**A table of distance to the site's neighbours and change in volume per atom for cadmium-doped crystals**

Using PBEsol in GPAW, we calculated the distance to the site's neighbours and change in volume per atom of 10 cadmium-doped crystals, and the results are listed below.

| crystal | crystal structure | defect | mean distance to neighbours (Å) | change in volume (%) |
|---|---|---|---|---|
| In3Ag3Hg2Te8 | P-4 | Cd-doped, cell of 32 atoms | 2.7970 | −0.122 |
| AlInSbAs | P3m1 | Cd-doped, cell of 36 atoms | 2.6408 | −0.786 |
| Zr3Ga2 | P4/mbm | Cd-doped, cell of 30 atoms | 2.9037 | 1.063 |
| Al2Ga3As5 | R3m | Cd-doped, cell of 30 atoms | 2.5749 | 1.022 |
| TlMo3Te3 | P6_3/m | Cd-doped, cell of 28 atoms | 3.4956 | −0.503 |
| AlGa | Pm | Cd-doped, cell of 32 atoms | 2.9449 | 1.172 |
| Ga6SbAs5 | P31m | Cd-doped, cell of 36 atoms | 2.5818 | 0.829 |
| Na2S | Pnma | Cd-doped, cell of 24 atoms | 2.7667 | 1.119 |
| Al6Ag | R-3 | Cd-doped, cell of 28 atoms | 2.8981 | 1.159 |
| Al4C3 | R-3m | Cd-doped, cell of 28 atoms | 2.3037 | 2.294 |

The table spans distance to the site's neighbours values from 2.3037 Å for Cd-doped Al4C3 up to 3.4956 Å for Cd-doped TlMo3Te3. Knowing the distance to the site's neighbours of a crystal in this set tells you little about its change in volume per atom. The distance to the site's neighbours of Cd-doped In3Ag3Hg2Te8 is 2.7970 Å, almost the same as the 2.7667 Å of Cd-doped Na2S. Their change in volume per atom values are clearly apart, though, at −0.122 % and 1.119 %.